Computed formation energy and mean nearest-neighbour distance for crystals that contain boron

Listed below are 14 crystals that contain boron together with their formation energy and mean nearest-neighbour distance, as calculated with MACE-MPA-0 using MACE 0.3.16.

| crystal | structure | formation energy (eV/atom) | mean nearest-neighbour distance (Å) |
|---|---|---|---|
| KBH4 | F-43m | −0.47 | 1.50 |
| GaInB2N4 | P2/m | −0.37 | 1.56 |
| ScBN2 | C2/m | −1.15 | 1.64 |
| Sc2GaBN4 | Aem2 | −1.13 | 1.76 |
| FeB2 | Pnma | −0.24 | 1.83 |
| W3MoB8 | P3m1 | −0.38 | 1.94 |
| FeNiB2 | Imma | −0.27 | 1.95 |
| Fe3NiB4 | Pmn2_1 | −0.33 | 1.95 |
| Fe3Ni2IrB6 | Amm2 | −0.22 | 1.97 |
| B3AsP2 | P3m1 | −0.27 | 1.98 |
| Al2B3P5 | R3m | −0.19 | 2.04 |
| In3Pt3BC | Amm2 | 0.22 | 2.35 |
| Al2InBSb2As2 | Pmm2 | 0.01 | 2.41 |
| GaIn2BTe6 | P-6m2 | 0.13 | 2.66 |

Crystals with a higher formation energy tend to have a larger mean nearest-neighbour distance as well. FeB2 and Fe3NiB4 run against this tendency. FeB2 has the higher formation energy of the two (−0.24 eV/atom and −0.33 eV/atom), while its mean nearest-neighbour distance is smaller (1.83 Å and 1.95 Å).